This data set contains 9 point defects in crystals that contain sulfur. For each, GPAW with PBEsol provides the calculated distance to the site's neighbours, maximum gap near the Fermi level, maximum atomic spin moment and change in volume per atom.

| crystal | crystal structure | defect | mean distance to neighbours (Å) | max. gap near the Fermi level (eV) | max. spin moment of an atom (μB) | change in volume (%) |
|---|---|---|---|---|---|---|
| LiPt2S3 | R-3m | 12.5% Co | 2.1983 | 0.3 | 0.917 | -1.132 |
| LiHS | Pmc2_1 | 25% Mn | 2.3825 | 0.4 | 3.552 | -5.937 |
| Zn2SeS | P-4m2 | 12.5% Mn | 2.4137 | 1.0 | 4.058 | 0.898 |
| BaS | I4/mmm | 12.5% Sb, +1% biaxial strain in the (001) plane | 3.3196 | 1.0 | 0.232 | 1.732 |
| TaCu3S4 | P-43m | Ni-doped, cell of 32 atoms | 2.2738 | 1.5 | 0.588 | -0.594 |
| Sr4Se3S | R-3m | P-doped, cell of 32 atoms | 3.0596 | 1.6 | 0.239 | 0.595 |
| SrCa4S5 | R-3m | As-doped, cell of 30 atoms | 2.9189 | 1.6 | 0.232 | 1.179 |
| RbLiS | P4/nmm | Sb-doped, cell of 24 atoms | 2.8295 | 1.8 | 0.249 | 5.528 |
| Li8TeS3 | Pm-3m | As-doped, cell of 48 atoms | 2.5621 | 2.0 | 0.221 | -1.271 |

Zn2SeS with 12.5% Mn has the largest maximum atomic spin moment in the table, at 4.058 μB, and As-doped Li8TeS3 has the smallest, at 0.221 μB. The data show a tendency for the maximum gap near the Fermi level to fall as the maximum atomic spin moment rises, so crystals with a larger maximum atomic spin moment mostly show a smaller maximum gap near the Fermi level. Sb-doped RbLiS breaks the pattern relative to BaS with 12.5% Sb. Its maximum atomic spin moment is larger (0.249 μB against 0.232 μB), while its maximum gap near the Fermi level is larger (1.8 eV against 1.0 eV).